Crystals that contain calcium: band gap and effective electron mass

This table covers 14 crystals that contain calcium. For each crystal it gives band gap and effective electron mass. The values come from revTPSS calculations run in VASP 6.6.1.

| crystal | structure | band gap (eV) | electron mass (mₑ) |
|---|---|---|---|
| Ca2MgP2O8 | R-3m | 4.96 | 0.449 |
| CaHfO3 | cubic perovskite | 3.79 | 0.493 |
| Ca2GeO4 | I4/mmm | 3.32 | 0.402 |
| Ca2NbAlO6 | Fm-3m | 2.87 | 0.829 |
| CaTiO3 | cubic perovskite | 1.97 | 0.550 |
| CaMoPb2O6 | Fm-3m | 1.74 | 0.704 |
| CaSnO3 | cubic perovskite | 1.65 | 0.206 |
| SrCaSn2O6 | Fm-3m | 1.62 | 0.205 |
| SrCaTeS | R3m | 1.56 | 0.378 |
| Ca2PBr | P-6m2 | 1.50 | 0.304 |
| CaCdAsBr | Pmm2 | 1.22 | 0.237 |
| CaZn2P2 | P-3m1 | 0.81 | 0.324 |
| CaZn2N2 | P-3m1 | 0.65 | 0.101 |
| CaZn2As2 | P-3m1 | 0.61 | 0.189 |

For Ca2NbAlO6, the effective electron mass is 0.829 mₑ. No other crystal in the table reaches this value. At the other end, CaZn2N2 has the smallest effective electron mass, 0.101 mₑ. Crystals with a larger band gap mostly have a larger effective electron mass as well. SrCaSn2O6 and CaZn2P2 are an example of an exception. Although the band gap of SrCaSn2O6 is larger, at 1.62 eV against 0.81 eV, its effective electron mass is smaller, at 0.205 mₑ against 0.324 mₑ. Consider the 3 crystals that contain zinc. Their effective electron mass averages 0.205 mₑ. The remaining crystals average 0.432 mₑ. Along the series CaZn2N2 0.101 mₑ, CaZn2P2 0.324 mₑ, CaZn2As2 0.189 mₑ, one element is replaced by a heavier member of its group. The effective electron mass changes direction within the series.